## Maximum shift of a host atom, outward shift of the neighbours and defect formation energy of lithium vacancies

The table below lists maximum shift of a host atom, outward shift of the neighbours and defect formation energy for 9 lithium vacancies. All values are calculated, using PET-MAD-S 1.6 in UPET.

| crystal | crystal structure | defect | max. shift of a host atom (Å) | mean outward shift of neighbours (Å) | defect formation energy (eV) |
|---|---|---|---|---|---|
| LiInAg2 | Heusler | Li vacancy, cell of 31 atoms | 0.03 | −0.028 | 1.4 |
| LiC6 | P6/mmm | Li vacancy, −3% biaxial strain in the (0001) plane, cell of 41 atoms | 0.03 | −0.028 | −0.5 |
| Li | R-3m | Li vacancy (site 2 of 2), cell of 47 atoms | 0.05 | −0.026 | 0.6 |
| LiRh | WC type | Li vacancy, cell of 35 atoms | 0.09 | −0.045 | 1.5 |
| LiAgIr2O6 | R3 | Li vacancy, cell of 39 atoms | 0.11 | 0.109 | 3.7 |
| Li3In | I4/mmm | Li vacancy (site 2 of 2), cell of 31 atoms | 0.11 | −0.061 | 1.0 |
| LiNbSO | Pmm2 | Li vacancy, cell of 31 atoms | 0.14 | 0.130 | 1.5 |
| LiIn2CuTe4 | I-4 | Li vacancy, +2% biaxial strain in the (001) plane, cell of 31 atoms | 0.16 | −0.162 | 2.1 |
| LiAg3O2 | Ibam | Li vacancy, cell of 23 atoms | 0.32 | 0.238 | 3.6 |

The 3 crystals that contain oxygen have a mean maximum shift of a host atom of 0.19 Å. The others average 0.08 Å. There is a rough trend. A larger maximum shift of a host atom mostly comes with a higher defect formation energy. The Li vacancy in LiAgIr2O6 and the Li vacancy in LiIn2CuTe4 are a counterexample. With 0.16 Å against 0.11 Å, the Li vacancy in LiIn2CuTe4 has the larger maximum shift of a host atom. But its defect formation energy is lower: 2.1 eV, against 3.7 eV for the Li vacancy in LiAgIr2O6. The defects are neutral. Their energies are for atoms exchanged with the pure elements.